# Effective hole mass and effective electron mass of crystals of space group Pm

Each row holds one of 16 crystals of space group Pm, together with its effective hole mass and effective electron mass. The values come from PBEsol calculations run in VASP.

| crystal | hole mass (mₑ) | electron mass (mₑ) |
|---|---|---|
| Al5Ga2In3As10 | 0.13 | 0.053 |
| Zn4Cd4Te5Se3 | 0.16 | 0.063 |
| AlIn3N4 | 0.17 | 0.068 |
| Zn3HgSeS3 | 0.25 | 0.101 |
| Al5Ga2InSb2As6 | 0.29 | 0.068 |
| Mg5Cd2Hg3TeSeS8 | 0.30 | 0.129 |
| Al5SbAsP3 | 0.34 | 0.287 |
| Zr3HfS8 | 0.51 | 0.312 |
| ZnGa6SiN8 | 0.82 | 0.203 |
| Cu4Bi3SbS8 | 1.13 | 0.466 |
| Y7InO12 | 1.17 | 0.851 |
| Mg3Zn3W2N8 | 1.36 | 0.992 |
| ZrGeSn2O8 | 1.58 | 0.271 |
| Hf2SiPbO8 | 2.01 | 0.425 |
| Zr2HfSiO8 | 2.02 | 0.698 |
| TaNbP2O10 | 3.31 | 2.659 |

The largest effective electron mass in the table belongs to TaNbP2O10, at 2.659 mₑ, and the smallest to Al5Ga2In3As10, at 0.053 mₑ. A larger effective hole mass usually goes with a larger effective electron mass in this table, with some exceptions. One exception is ZrGeSn2O8: its effective hole mass is larger than that of Cu4Bi3SbS8 (1.58 mₑ against 1.13 mₑ), yet its effective electron mass is smaller, at 0.271 mₑ against 0.466 mₑ. Hf2SiPbO8 and Y7InO12 form a further exception. The effective hole mass of Hf2SiPbO8, 2.01 mₑ, is larger than the 1.17 mₑ of Y7InO12, whereas the effective electron mass of Hf2SiPbO8, 0.425 mₑ, is smaller than the 0.851 mₑ of Y7InO12. A mean effective electron mass of 0.981 mₑ is found for the 5 crystals that contain oxygen, and one of 0.249 mₑ for all others.